## Elastic constant C44, Poisson's ratio, shear modulus and elastic constant C12 of crystals that contain niobium

I calculated elastic constant C44, Poisson's ratio, shear modulus and elastic constant C12 for 12 crystals that contain niobium with SevenNet-l3i5, using SevenNet. The results are collected in the table below.

| crystal | C44 (GPa) | Poisson's ratio | shear modulus (GPa) | C12 (GPa) |
|---|---|---|---|---|
| TaNbC2 (P4/mmm) | 117 | 0.2770 | 162.3 | 276.72 |
| TiTaNbC3 (I4mm) | 134 | 0.2507 | 172.3 | 229.74 |
| Ti3NbCN3 (P4mm) | 126 | 0.2849 | 147.7 | 228.55 |
| NbN (rock salt) | 15 | 0.4218 | 49.8 | 190.59 |
| Hf2Nb2CrC5 (R3m) | 173 | 0.2538 | 150.6 | 150.72 |
| NbWC (P3m1) | 88 | 0.3467 | 72.2 | 143.89 |
| TiTa2Nb5C4 (P3m1) | 61 | 0.3266 | 79.0 | 116.44 |
| NbWSiC (R3m) | 86 | 0.3432 | 65.0 | 104.79 |
| BaNbO3 (cubic perovskite) | 63 | 0.2992 | 77.3 | 97.25 |
| Nb2GeC (P3m1) | 13 | 0.3991 | 24.8 | 66.50 |
| LiTaNbAgO6 (R3) | 23 | 0.3300 | 34.6 | 59.46 |
| Ba2NbBiO6 (P4/mmm) | 38 | 0.2756 | 55.8 | 51.22 |

The largest value of Poisson's ratio in this set, 0.4218, is that of NbN. The smallest, 0.2507, is that of TiTaNbC3. Crystals with a higher shear modulus mostly have a lower Poisson's ratio. This does not hold for TiTa2Nb5C4 and Ba2NbBiO6. Although TiTa2Nb5C4 has the higher shear modulus (79.0 GPa against 55.8 GPa), its Poisson's ratio of 0.3266 is higher than that of Ba2NbBiO6, 0.2756.